**Calculated maximum shift of a host atom and gap between filled and empty levels for point defects in crystals that contain lutetium**

The maximum shift of a host atom and gap between filled and empty levels of 9 point defects in crystals that contain lutetium, calculated at the PBE level with the unnamed plane-wave code, are listed in the table.

| crystal | crystal structure | defect | max. shift of a host atom (Å) | gap between filled and empty levels (eV) |
|---|---|---|---|---|
| La2Lu2Y2O9 | P3m1 | O vacancy (next to 3 La, 3 Lu and 6 O), cell of 44 atoms | 0.08 | 1.07 |
| LuHS | P4/nmm | H interstitial, cell of 25 atoms | 0.12 | 0.00 |
| Lu2TaNbO8 | P2 | O vacancy (site 4 of 4), cell of 23 atoms | 0.21 | 0.75 |
| Lu4NbAlO10 | Cc | O vacancy (site 4 of 10), cell of 31 atoms | 0.23 | 0.91 |
| LuScTa2O8 | C2 | Ta vacancy (site 1 of 2), cell of 23 atoms | 0.41 | 0.00 |
| NaLuSeS | I4_1md | S vacancy, cell of 31 atoms | 0.25 | 0.08 |
| LuScSi2O7 | C2 | Lu interstitial, cell of 34 atoms | 0.84 | 0.15 |
| LuGaIn2O6 | R3 | Ga vacancy, cell of 39 atoms | 0.30 | 0.00 |
| LuVO4 | I4_1/amd | Lu vacancy, cell of 35 atoms | 0.16 | 0.00 |

Within this table, the gap between filled and empty levels shows no systematic dependence on the maximum shift of a host atom.